For 18 crystals that contain arsenic, mean nearest-neighbour distance, elastic constant C11 and elastic constant C44 were calculated with SevenNet-0+D3(BJ) using SevenNet 0.13.0. The results are listed below.

```
crystal             mean nearest-neighbour distance (Å)  C11 (GPa)  C44 (GPa)
Sc2AsPO8 (I-4m2)                                 1.7163        254         69
ScNbAs2 (P-6m2)                                  2.6245        133         65
Lu2AsPO8 (I-4m2)                                 1.7325        268         65
Al2AsP (P-4m2)                                   2.3864        134         41
ZnAl2SiAs4 (I-42m)                               2.4041         94         34
Al2AsP (R3m)                                     2.3792        135         28
GaAlAs2 (R3m)                                    2.4528        116         27
AlGa4As4P (R3m)                                  2.4225        110         26
SbAsTeSe2 (R3m)                                  2.7790         60         19
Ca4SbAsO (I4mm)                                  2.5921         98         19
Al3SbAs2 (P3m1)                                  2.4899         96         17
BaInAs (P3m1)                                    2.9767         45         16
GaInAs2 (R3m)                                    2.5111         83         15
Bi5AsTe3Se3 (P3m1)                               2.9575         70         13
Sb2As2Te5Se (R3m)                                2.9122         60         11
NaBiAsBr (R3m)                                   2.8032         48         10
In2BiAs (P-4m2)                                  2.7384         54         10
SbAsTe2S (R3m)                                   2.8405         58          6
```

Of all entries, BaInAs shows the largest mean nearest-neighbour distance and Sc2AsPO8 the smallest: 2.9767 Å against 1.7163 Å. Elastic constant C11 and mean nearest-neighbour distance tend to move in opposite directions: where elastic constant C11 is higher, mean nearest-neighbour distance is usually smaller.

ScNbAs2 and ZnAl2SiAs4 do not fit this pattern. Elastic constant C11 is higher for ScNbAs2 (133 GPa against 94 GPa), while its mean nearest-neighbour distance is larger (2.6245 Å against 2.4041 Å). Bi5AsTe3Se3 and In2BiAs also break the tendency. Bi5AsTe3Se3 has the higher elastic constant C11 of the two, 70 GPa against 54 GPa, but its mean nearest-neighbour distance of 2.9575 Å is larger than the 2.7384 Å of In2BiAs.